**Mean nearest-neighbour distance and surface energy of films that contain germanium**

The table below gives the mean nearest-neighbour distance and surface energy of 17 films that contain germanium. All values were obtained from PET-OMat-S calculations carried out in UPET 0.3.1.

| crystal | crystal structure | film | mean nearest-neighbour distance (Å) | surface energy (J/m²) |
|---|---|---|---|---|
| BaGeF6(11-20) | R-3m | 3.7 Å | 1.95 | 0.26 |
| Si2GeC(010) | Cm | 6.8 Å | 1.99 | 1.08 |
| Ge3C(11-20) | P-6m2 | 3.6 Å | 2.07 | 0.19 |
| Ge4Se5S3(100) | C2 | 10.2 Å | 2.31 | 0.28 |
| CoNiSi3Ge(11-20) | R3m | 5.8 Å | 2.33 | 1.33 |
| CoIrSiGe(001) | P2_1 | 14.1 Å | 2.35 | 1.63 |
| CoGe(100) | C2/m | 11.6 Å | 2.37 | 1.65 |
| NiPtGe(100) | Pmmn | 4.2 Å | 2.38 | 1.20 |
| Ni2Ge(10-10) | P6_3/mmc | 14.0 Å | 2.38 | 1.60 |
| NiSiGe(110) | half-Heusler | 5.9 Å | 2.39 | 1.00 |
| RhGe(100) | Pnma | 11.3 Å | 2.47 | 1.82 |
| TiSiGe(001) | C2/c | 10.9 Å | 2.56 | 1.47 |
| ZrSiGe(110) | F222 | 4.4 Å | 2.57 | 1.32 |
| ZrTiGe2(11-20) | P-6m2 | 7.9 Å | 2.58 | 1.61 |
| CaSiGe(11-20) | R3m | 5.9 Å | 2.61 | 0.79 |
| SrPd2Ge2(100) | I4/mmm | 6.6 Å | 2.64 | 0.76 |
| Sc2GeTe4(100) | I-4m2 | 8.7 Å | 2.82 | 0.22 |

We find no evident correlation between the surface energy and the mean nearest-neighbour distance across these crystals.